### Computed lattice parameter a and band gap of crystals of space group P3m1 that contain selenium

The table below lists lattice parameter a and band gap for 13 crystals of space group P3m1 that contain selenium, all calculated with WC in SIESTA.

| crystal | a (Å) | band gap (eV) |
|---|---|---|
| Mn2Cd2Te3Se | 4.10 | 0.000 |
| Mg2Zn3CdSe6 | 4.13 | 1.165 |
| ZnCdSe2 | 4.16 | 0.775 |
| Mg5HgSe2S4 | 4.16 | 1.364 |
| ZnPb3Se4 | 4.18 | 0.750 |
| Zn5HgTe3Se3 | 4.22 | 0.000 |
| Hg2SeS | 4.28 | 0.000 |
| MgPbTeSe | 4.31 | 0.944 |
| Zn2HgTe2Se | 4.33 | 0.000 |
| Mg3TeSe2 | 4.35 | 1.703 |
| ZnHgTeSe | 4.36 | 0.000 |
| HgPbTeSe | 4.40 | 0.334 |
| Cd2HgTe2Se | 4.53 | 0.000 |

For lattice parameter a, the range runs from 4.10 Å for Mn2Cd2Te3Se up to 4.53 Å for Cd2HgTe2Se. We could not find any clear link between lattice parameter a and band gap in these results.

WC usually underestimates band gaps compared with measurement. As usual with this kind of calculation, it is not clear that every crystal here can be made. Some exist only on paper.